Minimum direct gap and volume per atom of crystals that contain copper

For 12 crystals that contain copper, this entry gives minimum direct gap and volume per atom as obtained from PBEsol calculations in VASP 6.6.1.

| crystal | structure | minimum direct gap (eV) | volume per atom (Å³) |
|---|---|---|---|
| ScGaCu2Se4 | I-4 | 1.101 | 22.56 |
| LiCuCl2 | P4/mmm | 1.490 | 15.86 |
| HfZnCu2S4 | I-4 | 1.593 | 19.24 |
| Cu5Ag3O4 | Cm | 0.331 | 14.10 |
| Cu6Br3N | Fm-3m | 0.555 | 16.54 |
| ScGa2Cu3O6 | C2/m | 1.456 | 11.50 |
| SrCu2O2 | I4_1/amd | 1.759 | 14.36 |
| HfTlCu3Se4 | P-43m | 1.784 | 25.42 |
| AlInCu2O4 | Imm2 | 1.115 | 11.78 |
| NaCdCuTe2 | P-4m2 | 0.267 | 27.59 |
| TaCu3As2I2 | Cmm2 | 0.814 | 23.86 |
| K2LuCuI6 | Fm-3m | 1.731 | 37.49 |

In this set, the volume per atom does not follow the minimum direct gap in any recognizable way. Among the 4 crystals that contain oxygen, the volume per atom averages 12.93 Å³. The remaining crystals average 23.57 Å³. K2LuCuI6 shows the largest volume per atom in the table (37.49 Å³), while ScGa2Cu3O6 shows the smallest (11.50 Å³).